This table contains calculated values of the volume per atom and density for 7 crystals of two elements. The calculations were made with MACE-MPA-0 in MACE. The mean atomic mass column follows directly from the formula, not from the calculations.

```
crystal           volume per atom (Å³)  density (g/cm³)  mean atomic mass (u)
Nb3Ir (Pm-3n)                   17.367           11.257                   118
FeSi (P2_13)                    10.744            6.486                    42
Cu4Ag (C2/m)                    13.295            9.044                    72
TiAl (NiAs type)                16.448            3.778                    37
ScN (WC type)                   12.101            4.045                    29
MnGa (P4/mmm)                   13.812            7.494                    62
Al2O3 (P-3m1)                   10.051            3.369                    20
```

Crystals with a higher mean atomic mass tend to have a higher density as well. This does not hold for TiAl and ScN. The mean atomic mass of TiAl is higher, 37 u against 29 u, while its density is lower, 3.778 g/cm³ against 4.045 g/cm³. Although the atoms of TiAl are heavier on average than those of ScN, its density is lower. The atoms of TiAl take up more room: 16.448 Å³ per atom, against 12.101 Å³. The density ranges from 3.369 g/cm³ for Al2O3 to 11.257 g/cm³ for Nb3Ir.